# Formation energy and mean nearest-neighbour distance of crystals of two elements

Below are the formation energy and mean nearest-neighbour distance of 8 crystals of two elements. All values come from PBE+D2 calculations run in Quantum ESPRESSO 7.5.

| crystal | formation energy (eV/atom) | mean nearest-neighbour distance (Å) |
|---|---|---|
| NbMo (R-3m) | 0.2799 | 2.7153 |
| ZrSi (P6_3/mmc) | -0.1205 | 2.6237 |
| NbMo (CsCl type) | -0.1250 | 2.7955 |
| Mg4N (Pm-3m) | -0.2314 | 2.3387 |
| MoN (WC type) | -0.4522 | 2.1675 |
| SrH2 (fluorite) | -0.5948 | 2.5154 |
| MnCl2 (CdI2 type) | -1.1467 | 2.5308 |
| Si3N4 (P6_3/m) | -1.1972 | 1.7381 |

Crystals with a higher formation energy mostly have a larger mean nearest-neighbour distance as well. Compare Mg4N and MnCl2: the formation energy is -0.2314 eV/atom for Mg4N and -1.1467 eV/atom for MnCl2, while the mean nearest-neighbour distance is 2.3387 Å and 2.5308 Å. So the crystal with the higher formation energy here has the smaller mean nearest-neighbour distance. The mean nearest-neighbour distance is largest for NbMo (CsCl type) (2.7955 Å) and smallest for Si3N4 (1.7381 Å).